We calculate the maximum zone-centre phonon frequency without LO shift, lattice thermal conductivity at 300 K and minimum direct gap of 14 crystals of three elements. We use r2SCAN and run the calculations in the unnamed code. The table below shows the results.

| crystal | max. phonon at Γ, no LO shift (cm⁻¹) | lattice thermal conductivity at 300 K (W/(m K)) | minimum direct gap (eV) |
|---|---|---|---|
| Cd3Hg2Te5 (R3m) | 153 | 1.5 | 0.252 |
| Ga3In2As5 (I-4m2) | 266 | 18.0 | 0.405 |
| PtSnSe4 (Imma) | 230 | 8.5 | 0.677 |
| In5AsP4 (Imm2) | 335 | 38.3 | 0.790 |
| Al3Sb2As (Imm2) | 345 | 44.0 | 1.454 |
| GeSnO4 (Pmmm) | 864 | 15.5 | 1.576 |
| Ga3AsP2 (P-4m2) | 380 | 38.8 | 1.750 |
| MgCd2Te3 (Imm2) | 248 | 5.2 | 1.751 |
| AlGa3P4 (Amm2) | 442 | 52.0 | 1.919 |
| Ge3SnO8 (Pmmm) | 872 | 24.9 | 1.952 |
| Hf3GeO8 (Pmmm) | 860 | 10.9 | 2.234 |
| HfSn3O8 (C2/m) | 770 | 27.4 | 2.710 |
| Al2Ga3N5 (R3m) | 831 | 127.3 | 2.925 |
| Ca2SnO4 (Imma) | 610 | 12.7 | 3.171 |

Ca2SnO4 has the largest minimum direct gap in the table, at 3.171 eV. Cd3Hg2Te5 has the smallest, at 0.252 eV. The minimum direct gap and the maximum zone-centre phonon frequency without LO shift tend to rise together. A larger minimum direct gap usually goes with a higher maximum zone-centre phonon frequency without LO shift. An exception is Ca2SnO4 against GeSnO4: Ca2SnO4 has the larger minimum direct gap of the two (3.171 eV against 1.576 eV), yet its maximum zone-centre phonon frequency without LO shift of 610 cm⁻¹ is lower than that of GeSnO4 (864 cm⁻¹). The mean minimum direct gap is 2.329 eV for the 5 crystals that contain oxygen and 1.325 eV for all others. The minimum direct gap of AlGa3P4 is 1.919 eV. The minimum direct gap of Ge3SnO8 is 1.952 eV, nearly the same. Yet the maximum zone-centre phonon frequency without LO shift is 442 cm⁻¹ for AlGa3P4 and 872 cm⁻¹ for Ge3SnO8.